Computed minimum direct gap and density of crystals of space group P6_3/mmc

The table below lists the minimum direct gap and density of 20 crystals of space group P6_3/mmc, calculated with r2SCAN in VASP. Unlike the other columns, the mean atomic mass came directly from the composition.

```
crystal,mean atomic mass (u),minimum direct gap (eV),density (g/cm³)
MgS2,29.5,1.44,2.40
CsMgBr3,79.4,4.94,3.98
TiO2,26.6,3.78,1.82
BaPdS3,68.0,0.58,4.85
NaBeP,21.0,2.32,2.05
AlTlS2,73.9,1.79,5.92
Na3P,25.0,1.01,1.81
CaGa2P2,48.3,1.28,3.83
NaLiO2,15.5,2.84,2.52
GaCuSe2,72.8,0.50,5.32
Ba3SbN,109.6,1.12,5.47
RbMgCl3,43.2,5.90,2.71
Li3N,8.7,2.66,1.71
InAgO2,63.7,1.49,7.14
Ba3Ta2SnO9,69.1,2.58,6.98
BaTiO3,46.6,2.10,5.27
YN,51.5,1.39,4.98
LaSeF,79.0,2.15,6.20
CsMgI3,107.6,3.82,4.26
LuAlO3,50.0,4.56,7.32
```

Sorting the entries by mean atomic mass did not bring any order into the minimum direct gap. The minimum direct gap was largest for RbMgCl3 (5.90 eV) and smallest for GaCuSe2 (0.50 eV).